Runs in UPET with PET-MAD-S 1.6 gave the formation energy and minimum optical phonon frequency of the 11 crystals of space group Cmmm that contain carbon listed in the table.

\begin{tabular}{lrr}
\hline
crystal & formation energy (eV/atom) & min. optical phonon at Γ (cm⁻¹) \\
\hline
MgBeC4 & 0.49 & -385 \\
BaMgC4 & 0.19 & -242 \\
SrMgC4 & 0.08 & -154 \\
CaMgC4 & 0.05 & -127 \\
HfTiC2 & -0.12 & -302 \\
TiWC & -0.46 & -59 \\
Nb2W2CN3 & -0.48 & -96 \\
Ta3NbC4 & -0.73 & -28 \\
HfTiC & -0.77 & 47 \\
TiTa5C6 & -0.81 & 86 \\
Nb2V2CN3 & -1.03 & 132 \\
\hline
\end{tabular}

A higher formation energy tended to go with a lower minimum optical phonon frequency in this table. Against this tendency, the minimum optical phonon frequency of SrMgC4 (-154 cm⁻¹) was higher than that of HfTiC2 (-302 cm⁻¹), even though SrMgC4 had the higher formation energy (0.08 eV/atom against -0.12 eV/atom). A negative frequency in the phonon table stood for an imaginary frequency, which meant that the structure was not stable in this form.